The entries of the following table give the density and volume per atom of 12 crystals with the wurtzite structure, as computed with LDA in GPAW. Of the quantities in the table, the mean atomic mass is the one that follows from the formula rather than from a calculation.

| crystal | mean atomic mass (u) | density (g/cm³) | volume per atom (Å³) |
|---|---|---|---|
| BeS | 20.5 | 2.454 | 13.89 |
| BeO | 12.5 | 3.066 | 6.77 |
| BS | 21.4 | 3.159 | 11.27 |
| BeSe | 44.0 | 4.434 | 16.48 |
| BeTe | 68.3 | 5.295 | 21.42 |
| BAs | 42.9 | 5.359 | 13.28 |
| AgBr | 93.9 | 5.656 | 27.56 |
| GeC | 42.3 | 5.994 | 11.72 |
| CuO | 39.8 | 6.211 | 10.63 |
| SnC | 65.4 | 7.037 | 15.42 |
| TaN | 97.5 | 12.968 | 12.48 |
| WN | 98.9 | 14.546 | 11.29 |

Sorting the crystals by density reveals a general tendency for the mean atomic mass to be higher where the density is higher. The trend does not hold for every pair. For CuO the density is 6.211 g/cm³, higher than the 5.295 g/cm³ of BeTe, but the mean atomic mass of CuO is 39.8 u, which is lower than the 68.3 u found for BeTe. Density is the mean atomic mass divided by the volume per atom. For BeTe the mean atomic mass is higher than for CuO, but the volume per atom is larger still in proportion, 21.42 Å³ against 10.63 Å³. This is why BeTe is the less dense crystal. The 4 crystals that contain beryllium have a mean density of 3.812 g/cm³, while the mean for the remaining crystals is 7.616 g/cm³. The density is not monotonic along BeO 3.066 g/cm³, BeS 2.454 g/cm³, BeSe 4.434 g/cm³, BeTe 5.295 g/cm³, even though one element is simply replaced by the next heavier member of its group.